### Calculated mean nearest-neighbour distance and formation energy of crystals of space group P3m1

I calculated the mean nearest-neighbour distance and formation energy of 15 crystals of space group P3m1 with MACE-MPA-0 in MACE and list the results in the table below. Unlike the other columns, the mean atomic mass requires no calculation and is derived from the formula alone.

| crystal | mean nearest-neighbour distance (Å) | mean atomic mass (u) | formation energy (eV/atom) |
|---|---|---|---|
| CaZnCd2O4 | 2.1446 | 49 | −1.6709 |
| YScAlN3 | 2.2174 | 34 | −1.5006 |
| LiCuO2 | 1.9540 | 26 | −1.1085 |
| Sc2GaInN4 | 2.0608 | 41 | −0.9211 |
| Mg3HgTe2SeS | 2.6481 | 80 | −0.8684 |
| TiNbMo2N4 | 2.1540 | 49 | −0.8280 |
| Cd2SeS | 2.6124 | 84 | −0.6367 |
| Nb3VC2 | 2.1496 | 59 | −0.5003 |
| KLaMgH6 | 2.0707 | 23 | −0.4088 |
| MnHgS2 | 2.4958 | 80 | −0.3315 |
| CdHgSbCl | 2.7057 | 118 | −0.2739 |
| Cu6Te2Se3S | 2.4174 | 75 | −0.0989 |
| Ga6Sb2As3P | 2.6494 | 76 | −0.0372 |
| Al2In4Sb5N | 2.5916 | 95 | −0.0194 |
| HfSiSnC | 2.2532 | 84 | 0.3326 |

As a rule, though not without exceptions, the crystals with a higher mean atomic mass are also those whose mean nearest-neighbour distance is larger. An exception: HfSiSnC has a higher mean atomic mass than Ga6Sb2As3P (84 u against 76 u), yet its mean nearest-neighbour distance of 2.2532 Å is smaller than the 2.6494 Å of Ga6Sb2As3P. Of all entries, CdHgSbCl has the largest mean nearest-neighbour distance (2.7057 Å) and LiCuO2 the smallest (1.9540 Å).